For 15 crystals that contain tin, the mean nearest-neighbour distance and density were calculated with PBEsol in GPAW, and the table gathers the results. Unlike the other columns, the mean atomic mass comes straight from the formula rather than from the calculations.

```
crystal	structure	mean nearest-neighbour distance (Å)	density (g/cm³)	mean atomic mass (u)
Ca3SnTe4	Pm-3m	3.1552	4.95	93.7
Ge4SnSe5	Cm	2.6801	5.85	80.4
Zn2SiSnN4	Pc	1.8849	5.89	41.7
HfGe4SnO8	P2/m	2.0002	5.95	51.1
ZnPt2Sn	F-43m	2.7643	14.66	143.6
CsSnCl3	Pnma	2.8212	3.86	71.6
Si3Ge4Sn	P-4m2	2.4433	4.45	61.7
InCuAgSn	P3m1	2.6085	8.11	101.2
PtSnTe4	P2/m	2.7585	8.53	137.4
BaSn2P2	I4/mmm	2.8918	5.31	87.3
SiSn2C	Pmn2_1	2.2265	6.15	69.4
BaSn5	P6/mmm	3.1472	6.99	121.8
SnO2	P6_222	1.9286	3.71	50.2
Lu6ZnSnC2	P4/mmm	2.5255	10.19	125.8
Si2Sn	I4/mmm	2.6700	5.14	58.3
```

A larger mean nearest-neighbour distance generally goes with a higher mean atomic mass here, although individual crystals may not follow it. The rule does not hold for every pair. CsSnCl3 has a larger mean nearest-neighbour distance than Lu6ZnSnC2 (2.8212 Å against 2.5255 Å), yet a lower mean atomic mass (71.6 u against 125.8 u). The largest mean nearest-neighbour distance in the table belongs to Ca3SnTe4, at 3.1552 Å, and the smallest mean nearest-neighbour distance to Zn2SiSnN4, at 1.8849 Å.